For 10 crystals that contain phosphorus, the band gaps were determined by calculation. The method was PBE and the code was Elk. All structures had been optimised with PBEsol before the present calculations. Values of the mean atomic mass are derived from the formula rather than from the calculations.

| crystal | mean atomic mass (u) | band gap (eV) |
|---|---|---|
| Ni2GeP (P-6m2) | 55 | 0.0 |
| Al2AsP (Pmn2_1) | 40 | 1.7 |
| In2SbP (R3m) | 96 | 0.0 |
| Al2AsP (P3m1) | 40 | 1.7 |
| BaLiGaP2 (I-4m2) | 55 | 0.5 |
| AlInP2 (P3m1) | 51 | 1.5 |
| Al3AsP2 (I-4m2) | 36 | 1.5 |
| AlIn3As3P (P3m1) | 78 | 0.3 |
| Hf2Nb2PC2N (I4/mmm) | 76 | 0.0 |
| GaInP2 (P-4m2) | 62 | 1.0 |

On the whole, the data show an inverse tendency, with a lower mean atomic mass mostly found alongside a larger band gap. Comparing AlIn3As3P with Ni2GeP illustrates a departure from the trend. With a band gap of 0.3 eV against 0.0 eV, AlIn3As3P might be expected to follow the pattern, yet its mean atomic mass of 78 u is higher than the 55 u found for Ni2GeP. Among the 5 crystals that contain aluminium, the mean band gap is 1.3 eV. The remaining crystals have a mean of 0.3 eV.

These calculations give no indication of whether each crystal can be synthesised, and some of them have so far been proposed only on paper.